Here are 9 films that contain cobalt with their net spin moment per atom and work function. These values come from vdW-DF-C09 calculations run in SIESTA. The crystal structures were relaxed beforehand with PBE, not with the method used for these values.

```
crystal        crystal structure                     film  net moment per atom (μB)  work function (eV)
Fe2Co2Ni(001)               C2/m                   10.9 Å                       1.9                3.97
Fe2Co5(0001)                   –  14 Å, Fe at the surface                       1.8                4.88
Co6Pd(100)                  C2/m                   12.6 Å                       1.5                4.42
Co5Ni2(0001)                   –  14 Å, Ni at the surface                       1.3                4.80
CoRh(10-10)                 R-3m                    6.1 Å                       1.2                4.59
Co5Ag2(0001)                   –  14 Å, Ag at the surface                       1.1                4.94
Co2Ru(0001)            CdI2 type                   12.5 Å                       1.0                4.90
Co2Cu4Ag(100)               C2/m                    5.3 Å                       0.5                4.70
LaCoSi(100)               P4/nmm                   10.1 Å                       0.0                2.73
```

Work function and net spin moment per atom don't seem to be connected in any obvious way here.